Work function, mean nearest-neighbour distance, density of states near the Fermi level and maximum atomic spin moment of films that contain palladium

Using VASP with PBEsol, the work function, mean nearest-neighbour distance, density of states near the Fermi level and maximum atomic spin moment were calculated for 9 films that contain palladium, and the results are collected in the table below.

```
crystal          crystal structure                     film  work function (eV)  mean nearest-neighbour distance (Å)  DOS within 0.2 eV of the Fermi level (states/eV per atom)  max. spin moment of an atom (μB)
GdPd3(111)              Cu3Au type                    7.1 Å               4.118                               2.8283                                                        0.4                               6.8
Mn3AuPd2(010)                 Cmmm                    6.0 Å               4.507                               2.6847                                                        0.6                               4.1
Fe2PdPt(100)                I4/mmm                    5.7 Å               4.910                               2.5955                                                        0.9                               3.1
NiPd(11-20)                   R-3m                    8.0 Å               4.773                               2.4855                                                        1.7                               0.9
FeCoPd(0001)                     –  12 Å, Pd at the surface               4.976                               2.4520                                                        0.9                               2.6
Co3Ag2Pd(11-20)                  –   8 Å, Pd at the surface               4.629                               2.4410                                                        1.1                               1.9
Ni3Pd(100)                    Pmmn                    4.1 Å               5.165                               2.4369                                                        1.8                               0.7
Ni5Pd2(100)                   C2/m                    4.0 Å               4.934                               2.3972                                                        2.1                               0.8
Co3Pd(100)                    Imm2                    6.4 Å               4.585                               2.3875                                                        1.3                               2.0
```

Of the crystals in the table, Ni3Pd(100) has the largest work function, at 5.165 eV, and GdPd3(111) has the smallest work function, at 4.118 eV. On the whole, the work function tends to be smaller where the maximum atomic spin moment is larger. FeCoPd(0001) departs from this tendency: its maximum atomic spin moment is larger than that of NiPd(11-20) (2.6 μB against 0.9 μB), yet its work function is larger (4.976 eV against 4.773 eV). Likewise, Fe2PdPt(100) does not follow the pattern when it is compared with Co3Ag2Pd(11-20). With 3.1 μB for Fe2PdPt(100) and 1.9 μB for Co3Ag2Pd(11-20), Fe2PdPt(100) has the larger maximum atomic spin moment, but its work function is larger (4.910 eV against 4.629 eV). The mean work function is 4.957 eV for the 3 crystals that contain nickel and 4.621 eV for the others.